Calculated Poisson's ratio and volume per atom across crystals that contain scandium

The values of Poisson's ratio and volume per atom in the table come from SevenNet-0 calculations in SevenNet on 11 crystals that contain scandium. The formula alone fixes the mean atomic mass, so the calculations do not affect it. Some of these crystals exist only on paper, and calculations like these do not reveal whether every one of them can be made.

```
crystal     structure  Poisson's ratio  mean atomic mass (u)  volume per atom (Å³)
ScAuTe2          R-3m           0.3584                124.28                 33.27
Lu5Sc3Te        P-62m           0.3902                126.37                 26.95
Lu3Sc5Te        P-62m           0.3962                 97.48                 25.84
ScTe        NiAs type           0.3355                 86.28                 25.60
NaMg4Sc         F-43m           0.3293                 27.53                 25.48
Sc2Al2GaP5       Imm2           0.3932                 36.85                 22.92
LaScAl4         F-43m           0.3589                 48.63                 20.49
YScGaN3          Imm2           0.3439                 40.93                 12.18
YSc4AlInN7         Cm           0.2786                 36.33                 11.75
YScP2O8         I-4m2           0.3089                 26.98                 11.60
ScAlN2         P4/mmm           0.2558                 24.99                 10.13
```

The table places Lu3Sc5Te at the top in Poisson's ratio, with 0.3962, and ScAlN2 at the bottom, with 0.2558. A higher Poisson's ratio tends to go with a higher mean atomic mass in this set. An exception is Sc2Al2GaP5, whose Poisson's ratio of 0.3932 is higher than that of ScAuTe2 (0.3584), while its mean atomic mass, 36.85 u, is lower than that of ScAuTe2, 124.28 u. Splitting the table, we find a mean Poisson's ratio of 0.2928 for the 3 crystals that contain nitrogen and of 0.3588 for all others. Lu5Sc3Te and Sc2Al2GaP5 have nearly the same Poisson's ratio (0.3902 and 0.3932) but clearly different values of the mean atomic mass (126.37 u and 36.85 u).